Crystals of three elements and their computed minimum optical phonon frequency, elastic constant C11 and elastic constant C13

Here is what I got for 10 crystals of three elements. The table lists their minimum optical phonon frequency, elastic constant C11 and elastic constant C13, all calculated with MACE-MPA-0 in MACE 0.3.16.

```
crystal,structure,min. optical phonon at Γ (cm⁻¹),C11 (GPa),C13 (GPa)
ZrSi2Ge3,I-4m2,41.1,80,56
CoPdSn4,P4/mmm,62.3,114,54
MgGeS3,R-3,90.8,120,38
Ti4Au3Ir,P4/mmm,-77.2,139,120
AlNiAu,I-4m2,144.2,146,95
Zr6TiTe2,P-62m,70.0,153,88
Zn2CuO3,I-4m2,87.3,173,113
LuCuO2,R-3m,105.2,198,93
NbSiN2,P3m1,163.6,403,139
Zr2HfN3,I4/mmm,106.6,423,144
```

Of all the entries, NbSiN2 comes out with the highest minimum optical phonon frequency (163.6 cm⁻¹), while the lowest minimum optical phonon frequency belongs to Ti4Au3Ir (-77.2 cm⁻¹). The minimum optical phonon frequency and the elastic constant C11 follow each other fairly well: a higher minimum optical phonon frequency mostly means a higher elastic constant C11, with some exceptions. I'd point to CoPdSn4 and Ti4Au3Ir as one exception. The minimum optical phonon frequency is 62.3 cm⁻¹ for CoPdSn4 and -77.2 cm⁻¹ for Ti4Au3Ir, while the elastic constant C11 is 114 GPa for CoPdSn4 and 139 GPa for Ti4Au3Ir, so the elastic constant C11 of CoPdSn4 is lower despite its higher minimum optical phonon frequency. LuCuO2 and Zr2HfN3 have nearly the same minimum optical phonon frequency (105.2 cm⁻¹ and 106.6 cm⁻¹), but their elastic constant C11 differs clearly: 198 GPa against 423 GPa.

A negative frequency in this table stands for an imaginary one. Where I see one, I read it as a sign that the structure is not stable as it is.